### Computed elastic constant C11 and basal-plane phonon-limited resistivity at 300 K of crystals that contain titanium

The table lists 9 crystals that contain titanium. For each, the elastic constant C11 and basal-plane phonon-limited resistivity at 300 K come from PBEsol calculations run in the unnamed code.

| crystal | C11 (GPa) | basal-plane phonon-limited resistivity at 300 K (μΩ cm) |
|---|---|---|
| Ti2AlCu (P4mm) | 191.68 | 54.6 |
| Ti3Mo2 (R-3m) | 241.85 | 59.0 |
| Ti2Al2Cu2PtIr (P-4m2) | 293.19 | 84.8 |
| HfTi3Al2C2 (P3m1) | 309.94 | 9.5 |
| TiIr3 (I4/mmm) | 495.35 | 20.6 |
| TiMoN2 (P312) | 538.90 | 37.3 |
| ZrHfTi2N4 (I-4m2) | 601.28 | 20.3 |
| ZrHf2TiN4 (I4/mmm) | 610.67 | 18.1 |
| TiW2CN2 (P-6m2) | 712.17 | 16.5 |

As a tendency, a higher elastic constant C11 goes with a lower basal-plane phonon-limited resistivity at 300 K. Compare ZrHfTi2N4 with HfTi3Al2C2: elastic constant C11 601.28 GPa against 309.94 GPa, basal-plane phonon-limited resistivity at 300 K 20.3 μΩ cm against 9.5 μΩ cm. The elastic constant C11 of ZrHfTi2N4 is higher, and still its basal-plane phonon-limited resistivity at 300 K is higher. The elastic constant C11 is highest for TiW2CN2 (712.17 GPa) and lowest for Ti2AlCu (191.68 GPa). The mean elastic constant C11 is 615.75 GPa for the 4 crystals that contain nitrogen and 306.40 GPa for the remainder.